Here I collect 9 crystals of two elements and give their Fermi velocity and mean nearest-neighbour distance, each calculated with vdW-DF using SIESTA 5.4.2.

| crystal | mean Fermi velocity (×10⁵ m/s) | mean nearest-neighbour distance (Å) |
|---|---|---|
| TaAl3 (I4/mmm) | 3.312 | 2.7524 |
| TaN (NiAs type) | 3.657 | 2.2433 |
| FeSe (rock salt) | 1.410 | 2.6728 |
| IrMo (Pmma) | 5.424 | 2.7512 |
| CaSi2 (R-3m) | 3.944 | 2.6818 |
| YMg3 (Fm-3m) | 6.218 | 3.1870 |
| ZrN (rock salt) | 9.792 | 2.3226 |
| AlCu (R-3m) | 9.863 | 2.6649 |
| AgAu (R-3m) | 13.612 | 2.9794 |

The mean nearest-neighbour distance ranges from 2.2433 Å for TaN to 3.1870 Å for YMg3. As far as this table goes, the mean nearest-neighbour distance does not follow the Fermi velocity in any recognisable way.